### Band gaps of crystals of space group P6_3/mmc that contain sulfur

Here are 7 crystals of space group P6_3/mmc that contain sulfur. We calculated their band gaps with PBEsol, using FLEUR. Don't count the mean atomic mass as a result. It comes from the formula alone.

```
crystal  mean atomic mass (u)  band gap (eV)
RbLiS                    41.5          2.447
CsLiS                    57.3          2.333
KLiS                     26.0          2.828
LiNbS2                   41.0          0.650
InHgS2                   94.9          0.000
TlBiS2                  119.4          0.327
NaLiS                    20.7          3.003
```

The band gap runs from 0.000 eV for InHgS2 up to 3.003 eV for NaLiS. Put the band gap next to the mean atomic mass. Mostly, when one goes up, the other goes down. But look at RbLiS and LiNbS2. RbLiS has the larger band gap, 2.447 eV against 0.650 eV. Yet its mean atomic mass is higher: 41.5 u against 41.0 u.

PBEsol band gaps are usually smaller than measured. So read these numbers with that in mind.